# Table of ionisation energy, band gap and electron affinity for films with (100) faces

We use the unnamed code to calculate, with r2SCAN, the ionisation energy, band gap and electron affinity of 15 films with (100) faces. The table collects the results.

| crystal | crystal structure | film | ionisation energy (eV) | band gap (eV) | electron affinity (eV) |
|---|---|---|---|---|---|
| Al5As2P3(100) | Imm2 | 7.9 Å | 5.874 | 1.707 | 4.167 |
| Cu2GeS3(100) | Imm2 | 7.5 Å | 5.298 | 0.333 | 4.965 |
| TiO2(100) | P4_2/mnm | 9.2 Å | 8.012 | 2.834 | 5.179 |
| Sr3SiO(100) | Pnma | 10.6 Å | 1.895 | 0.287 | 1.608 |
| Ba6Sr5Pb4S15(100) | – | 11 Å, Pb at the surface | 4.928 | 1.467 | 3.460 |
| ZnO(100) | – | 11 Å, Zn at the surface | 5.739 | 1.391 | 4.348 |
| Ga2InAs3(100) | I-4m2 | 8.3 Å | 5.097 | 1.230 | 3.868 |
| LiGeBO4(100) | I-4 | 11.3 Å | 7.506 | 4.247 | 3.258 |
| CuAsS(100) | Pnma | 11.3 Å | 4.433 | 0.309 | 4.124 |
| Mg2ZnSe2S(100) | Cmc2_1 | 12.3 Å | 6.338 | 3.253 | 3.084 |
| Mg2InCuS4(100) | I-42m | 11.2 Å | 5.146 | 1.523 | 3.623 |
| Si2Sn(100) | Imma | 4.0 Å, H-capped | 4.985 | 1.604 | 3.381 |
| Zn4CdTe4Se(100) | Imm2 | 6.4 Å | 5.566 | 2.053 | 3.514 |
| NbGaO4(100) | I-4m2 | 7.6 Å | 7.443 | 3.356 | 4.087 |
| CoSbS(100) | Pmn2_1 | 3.6 Å | 4.947 | 0.332 | 4.615 |

The ionisation energy is highest for TiO2(100) and lowest for Sr3SiO(100): 8.012 eV against 1.895 eV. Crystals with a higher ionisation energy mostly have a larger band gap as well.

Compare Cu2GeS3(100) and Ba6Sr5Pb4S15(100). The ionisation energy of Cu2GeS3(100) is higher, 5.298 eV against 4.928 eV, but its band gap is smaller: 0.333 eV against 1.467 eV. Likewise, ZnO(100) has a higher ionisation energy than Si2Sn(100) (5.739 eV against 4.985 eV), and still its band gap of 1.391 eV is smaller than the 1.604 eV we compute for Si2Sn(100).